Crystals of space group R3: effective hole mass and formation energy

The table below gives the calculated effective hole mass and formation energy of 11 crystals of space group R3, obtained with SCAN in VASP. Unlike the other columns, the mean atomic mass comes straight from the formula rather than from the calculations.

```
crystal     hole mass (mₑ)  mean atomic mass (u)  formation energy (eV/atom)
Si13Ge                0.23                    31                       0.004
Si13Sn                0.23                    35                       0.042
Si13C                 0.30                    27                       0.052
ScAl2BiO6             1.55                    40                      −2.924
LiTaNbHO6             1.68                    38                      −2.421
Al3BiO6               1.70                    39                      −2.722
Sc2AlBiO6             1.80                    42                      −3.054
Al3InO6               2.10                    29                      −2.973
NaLiTaNbO6            2.39                    40                      −2.815
NaLiTa2O6             2.53                    49                      −2.929
Sc3BiO6               7.71                    44                      −3.201
```

Averaged over the 8 crystals that contain oxygen, the effective hole mass is 2.68 mₑ. For the others it is 0.25 mₑ. Crystals with a larger effective hole mass tend to have a lower formation energy. Compare Al3BiO6 and ScAl2BiO6: 1.70 mₑ against 1.55 mₑ for the effective hole mass, but −2.722 eV/atom against −2.924 eV/atom for the formation energy, so the formation energy of Al3BiO6 is higher despite its larger effective hole mass.